Minimum direct gaps computed for crystals that contain lead

For 18 crystals that contain lead, the table gives the minimum direct gaps as calculated in FLEUR at the WC level. Structure relaxation was done separately, with PBE, before these runs. The mean atomic mass is not a calculated result. It follows directly from the formula.

\begin{tabular}{lrrr}
\hline
crystal & structure & minimum direct gap (eV) & mean atomic mass (u) \\
\hline
CsInPb2F6 & R3 & 3.57 & 77.6 \\
La2HfPbO6 & R-3 & 2.70 & 76.0 \\
PbTiO3 & R3m & 2.48 & 60.6 \\
PbZrO3 & cubic perovskite & 2.34 & 69.3 \\
SnPb2O4 & I4/mmm & 1.98 & 85.3 \\
BaPbSO & R3m & 1.85 & 98.1 \\
RbPbBr3 & cubic perovskite & 1.66 & 106.5 \\
Ba2PbO4 & I4/mmm & 1.57 & 78.0 \\
BaSn3Pb2O9 & P4/mmm & 1.27 & 70.1 \\
CdPbTe2 & P3m1 & 1.20 & 143.7 \\
TaPb2BiO6 & Fm-3m & 0.98 & 90.0 \\
ZnPbTeSe & P3m1 & 0.85 & 119.8 \\
Li4PbSe2I2 & P4/mmm & 0.79 & 71.9 \\
Pb3Te2S & P-3m1 & 0.65 & 151.5 \\
Pb3SeS2 & I4/mmm & 0.33 & 127.4 \\
SnPb6S7 & R-3m & 0.22 & 113.3 \\
SnPbTeS & R3m & 0.19 & 121.4 \\
SnPbTeSe & R3m & 0.16 & 133.1 \\
\hline
\end{tabular}

The minimum direct gap is largest for CsInPb2F6, at 3.57 eV, and smallest for SnPbTeSe, at 0.16 eV. Crystals with a higher mean atomic mass mostly have a smaller minimum direct gap.

The tendency does not hold for BaPbSO and Li4PbSe2I2. Although BaPbSO has a higher mean atomic mass (98.1 u against 71.9 u), its minimum direct gap of 1.85 eV is larger than the 0.79 eV of Li4PbSe2I2. CdPbTe2 and SnPb6S7 also go against the tendency. With 143.7 u, CdPbTe2 has a higher mean atomic mass than SnPb6S7 with 113.3 u. Its minimum direct gap is nevertheless larger: 1.20 eV against 0.22 eV. CsInPb2F6 and Ba2PbO4 have nearly the same mean atomic mass, 77.6 u and 78.0 u, but clearly different minimum direct gaps: 3.57 eV and 1.57 eV.